# Formation energy, band gap on the k-point mesh and maximum atomic spin moment of crystals of space group P2_1/m

Below, the table shows the formation energy, band gap on the k-point mesh and maximum atomic spin moment of 12 crystals of space group P2_1/m, as we calculate them with PBE+U in VASP 6.6.1. A gap below 0.1 eV counts as zero.

| crystal | formation energy (eV/atom) | gap on the k-point mesh (eV) | max. spin moment of an atom (μB) |
|---|---|---|---|
| MnCrFe2O6 | −1.76 | 0.49 | 4.2 |
| Ca2TaCoO6 | −2.93 | 1.48 | 3.0 |
| KGdBeF6 | −3.88 | 7.16 | 6.8 |
| LuV3O9 | −2.64 | 1.12 | 0.0 |
| V2MnSnO6 | −2.24 | 0.85 | 4.6 |
| Ba2MnFeF8 | −3.47 | 3.34 | 4.7 |
| YVFeO4 | −2.73 | 1.80 | 3.7 |
| BaVF7 | −3.27 | 2.47 | 0.0 |
| MnCrP2O8 | −2.50 | 0.85 | 3.9 |
| GdAu2Sb2 | −0.47 | 0.00 | 6.9 |
| Ca2NbFeO6 | −2.94 | 2.09 | 4.3 |
| Li3CoP2O8 | −2.48 | 1.30 | 3.1 |

Crystals with a higher formation energy tend to have a smaller band gap on the k-point mesh. YVFeO4 does not follow this trend. Its formation energy is higher than that of Ca2TaCoO6 (−2.73 eV/atom against −2.93 eV/atom), but its band gap on the k-point mesh is larger (1.80 eV against 1.48 eV). The 3 crystals that contain fluorine have a mean formation energy of −3.54 eV/atom, while the others average −2.30 eV/atom.

Calculations of this kind do not show whether all of these crystals can be made, and some of them exist only on paper.